## Computed values for point defects in crystals that contain silicon: change in volume per atom and distance to the site's neighbours

We look at 13 point defects in crystals that contain silicon in this table. The columns hold the change in volume per atom and distance to the site's neighbours. Every value was calculated with UPET 0.3.1 using PET-OMAD-S.

```
crystal      crystal structure                                            defect  change in volume (%)  mean distance to neighbours (Å)
Ni2Ir3RuSi3               P3m1                        Ag-doped, cell of 36 atoms                 0.924                             2.65
TiTaSi4                   F222                        Zr-doped, cell of 36 atoms                 1.310                             2.87
SiGeO4                  P2_1/c                                            25% In                 7.633                             2.06
Li2ZnSi3                  P3m1                        In-doped, cell of 24 atoms                 3.028                             2.70
CaSi2                CdI2 type                        Bi-doped, cell of 27 atoms                 4.074                             2.68
Si                        Ia-3                                          3.12% Bi                 2.480                             2.70
WSiGe                     I4mm                                             20% V                -1.076                             2.62
MoSiN2                    P3m1                                          11.1% Sn                 2.813                             2.06
SiGe2Sn                    R3m                        Ga-doped, cell of 32 atoms                -1.643                             2.46
Si3C                     P-4m2  3.33% P, +1.2% biaxial strain in the (001) plane                -0.753                             2.26
SiGe4Sn                   P3m1                        In-doped, cell of 24 atoms                -0.352                             2.57
TiSi2                     Fddd                                            25% Nb                 1.196                             2.69
TiSi                      Pnma                                          6.25% Ge                 0.441                             2.59
```

Compare two groups. Group one: the 3 crystals that contain titanium, with a mean distance to the site's neighbours of 2.72 Å. Group two: the rest, with 2.48 Å. Now compare change in volume per atom and distance to the site's neighbours. In this table there is no clear relation between them.